Worked example: substitution energy and density of states near the Fermi level of point defects in crystals that contain boron

All the values in the table below come from calculations, not measurements: r2SCAN in GPAW was used to work out the substitution energy and density of states near the Fermi level of 17 point defects in crystals that contain boron.

| crystal | crystal structure | defect | substitution energy (eV) | DOS within 0.4 eV of the Fermi level (states/eV per atom) |
|---|---|---|---|---|
| InB2As2P | P3m1 | Zn-doped, cell of 24 atoms | -0.456 | 0.129 |
| TiB2 | P6/mmm | Mo-doped, cell of 24 atoms | 2.071 | 0.207 |
| InBP2 | R3m | Te-doped, cell of 28 atoms | 2.065 | 0.199 |
| KB6 | Pm-3m | Cl-doped, cell of 28 atoms | 0.927 | 0.086 |
| ZrB2 | P6/mmm | Ta-doped, cell of 24 atoms | 1.051 | 0.137 |
| V3B2 | P4/mbm | Ta-doped, cell of 30 atoms | 0.293 | 0.368 |
| CdSnB4 | Pmmm | Al-doped, cell of 24 atoms | -0.598 | 0.254 |
| Nb3B2 | P4/mbm | Ta-doped, cell of 30 atoms | -0.011 | 0.301 |
| RuReB4 | P-6m2 | Cu-doped, cell of 24 atoms | 2.331 | 0.194 |
| YB2 | P6/mmm | Hf-doped, cell of 24 atoms | -0.925 | 0.270 |
| YB6 | Pm-3m | Hf-doped, cell of 56 atoms | 3.827 | 0.119 |
| HfB2 | P6/mmm | V-doped, cell of 24 atoms | 1.623 | 0.162 |
| Hf4BC3 | Pm-3m | F-doped, cell of 32 atoms | -4.385 | 0.162 |
| WB2 | P6_3/mmc | P-doped, cell of 48 atoms | 4.765 | 0.278 |
| AlB2 | P6/mmm | Cu-doped, cell of 24 atoms | 0.548 | 0.116 |
| MoB | Cmcm | Mn-doped, cell of 28 atoms | 0.354 | 0.410 |
| MgHfB4 | Pmmm | Ag-doped, cell of 24 atoms | 2.477 | 0.204 |

If you compare the density of states near the Fermi level with the substitution energy, you will not find any clear pattern here. Of the crystals in the table, Mn-doped MoB has the highest density of states near the Fermi level, at 0.410 states/eV per atom, and Cl-doped KB6 has the lowest, at 0.086 states/eV per atom.